Calculated values of the formation energy and longitudinal speed of sound are given below for 14 crystals that contain hafnium. They were obtained with MACE-MPA-0, using MACE 0.3.16.

```
crystal,formation energy (eV/atom),longitudinal speed of sound (km/s)
HfV2Si3C6 (P31m),-0.1014,7.5
Hf2SiGeO8 (Pmmm),-2.8260,6.8
Hf2V3N5 (R-3m),-1.3353,6.5
Sr2ZrHfO6 (P2_1/c),-3.4810,6.5
ZrHfSiN4 (I2_12_12_1),-1.3534,6.1
HfZnO3 (R-3c),-2.8006,6.1
ZrHf3O8 (P-1),-3.6804,6.0
HfTiMo2N2 (Pm),-0.8469,6.0
Hf2VN3 (P2/m),-1.5437,5.9
HfO2 (I4_1/amd),-3.7289,5.3
ZrHf2TiO2 (C2/m),-1.7697,5.2
HfTiS4 (P2_1/m),-1.3118,4.8
HfPtGe (half-Heusler),-0.9808,4.3
Hf4AlGaPt2 (Pmmm),-0.6659,3.9
```

Within this set of crystals, the formation energy shows no evident dependence on the longitudinal speed of sound. When the 6 crystals that contain oxygen are taken separately, their formation energies average -3.0478 eV/atom. The other crystals average -1.0174 eV/atom.